# Crystals that contain zirconium compared by densities of states near the Fermi level

This table covers 12 crystals that contain zirconium. Its columns give the densities of states near the Fermi level, computed with rSCAN using VASP. The geometries were fixed in advance. They had been relaxed with PBEsol. One column is different. The mean atomic mass comes from the formula, not from the calculations.

```
crystal             mean atomic mass (u)  DOS within 0.2 eV of the Fermi level (states/eV per atom)
SrZrPt4 (F-43m)                   159.86                                                      0.418
CaZrPt4 (F-43m)                   151.94                                                      0.478
Zr3Hf2In (P-6m2)                  124.25                                                      0.748
ZrTa3Si4 (Pmm2)                    93.30                                                      0.395
ZrHfSi2 (Pmmn)                     81.47                                                      0.372
Zr2HfTa2N5 (R-3m)                  79.29                                                      0.329
ZrSiGe2 (P3m1)                     66.14                                                      0.262
Zr2HfMoN4 (Pmm2)                   64.11                                                      0.355
Zr2HfVN4 (Pmm2)                    58.49                                                      0.339
Zr2CuAgSi4 (P-4m2)                 58.28                                                      0.379
Zr2CS (P6_3/mmc)                   56.63                                                      0.189
ZrTiSi2 (Pmmn)                     48.82                                                      0.371
```

Put the density of states near the Fermi level next to the mean atomic mass. Where the density of states near the Fermi level is higher, the mean atomic mass is mostly higher as well. Compare Zr2CuAgSi4 with Zr2HfTa2N5. The density of states near the Fermi level is 0.379 states/eV per atom for Zr2CuAgSi4 and 0.329 states/eV per atom for Zr2HfTa2N5. The mean atomic mass is 58.28 u for Zr2CuAgSi4 and 79.29 u for Zr2HfTa2N5. So here the trend breaks, since the mean atomic mass of Zr2CuAgSi4 is lower. In the table, Zr3Hf2In has the highest density of states near the Fermi level. That value is 0.748 states/eV per atom. At the other end sits Zr2CS, with 0.189 states/eV per atom. We should keep in mind that not all of these crystals may be makeable. Calculations of this kind cannot show that. Some exist only on paper.